**Computed band gaps for crystals that contain indium**

The values in this table come from MVS calculations in VASP and cover the band gaps of 7 crystals that contain indium. The crystal structures come from a prior relaxation with HSE06. Unlike the other columns, the mean atomic mass requires no calculation beyond the formula.

```
crystal     structure  band gap (eV)  mean atomic mass (u)
ScInSe2           R3m            0.2                 79.43
Al2In2P3N        Pmm2            0.8                 48.82
CuInS2          I-42d            0.9                 60.62
BaCaInRuO6      F-43m            1.1                 48.93
GaInCu2S4         I-4            1.3                 54.98
Al3InP4          Amm2            1.9                 39.96
InAlN2         Pna2_1            2.4                 42.45
```

InAlN2 has the largest band gap in the table, at 2.4 eV, and ScInSe2 the smallest, at 0.2 eV. Crystals with a larger band gap mostly have a lower mean atomic mass. Counter to this tendency, the mean atomic mass of GaInCu2S4 (54.98 u) is higher than that of Al2In2P3N (48.82 u), even though the band gap of GaInCu2S4 is larger (1.3 eV vs 0.8 eV). The 3 crystals that contain aluminium have a mean band gap of 1.7 eV, the others a mean of 0.9 eV.